The table lists the density and bulk modulus of 10 crystals that contain tellurium, calculated with bond-order in LAMMPS 22 Jul 2025.

| crystal | density (g/cm³) | bulk modulus (GPa) |
|---|---|---|
| Cd2TeSe (R3m) | 5.84 | 43.74 |
| ZnCdTe2 (P3m1) | 5.85 | 45.27 |
| ZnCdTe2 (R3m) | 5.86 | 45.26 |
| Zn3CdTe4 (P-43m) | 5.86 | 47.77 |
| Zn5CdTe6 (P31m) | 5.87 | 52.94 |
| ZnCd3Te4 (P-43m) | 5.87 | 39.74 |
| Zn2CdTe3 (C222_1) | 5.88 | 47.87 |
| ZnCd2Te3 (Cmc2_1) | 5.88 | 42.83 |
| Zn4CdTe5 (R3m) | 5.88 | 50.20 |
| CdTe (P3_121) | 6.54 | 35.43 |

Of the crystals listed, CdTe has the highest density (6.54 g/cm³) and Cd2TeSe the lowest (5.84 g/cm³). No clear trend links the bulk modulus to the density among these crystals.